**Calculated volume per atom, static permittivity and electronic permittivity of crystals that contain zinc**

The 7 crystals that contain zinc in the following table are characterised by their volume per atom, static permittivity and electronic permittivity, each value being the result of a calculation with PBEsol in Quantum ESPRESSO 7.5.

```
crystal,volume per atom (Å³),static relative permittivity,electronic relative permittivity
ZnGa2Se4 (I-4),23.47,11.07,8.1
Li2Zn3Te4 (P-43m),25.94,10.64,7.9
Mg2ZnCdSe4 (Pm),25.64,9.12,6.3
Zn2BeS3 (P3m1),17.50,8.53,5.8
MgZnS2 (P-4m2),20.77,7.84,5.0
MgZnO2 (I-42d),11.83,7.45,3.8
Zn2SiO4 (I-42d),11.33,9.54,3.5
```

Among these crystals the volume per atom is largest for Li2Zn3Te4, at 25.94 Å³, and smallest for Zn2SiO4, at 11.33 Å³. Comparing the volume per atom with the electronic permittivity, one finds that the two mostly rise together, a larger volume per atom going with a higher electronic permittivity in most of the table. A departure from this tendency is seen for Li2Zn3Te4 and ZnGa2Se4. Of the two, Li2Zn3Te4 has the larger volume per atom, 25.94 Å³ compared with 23.47 Å³, whereas its electronic permittivity, 7.9, is lower than the 8.1 of ZnGa2Se4.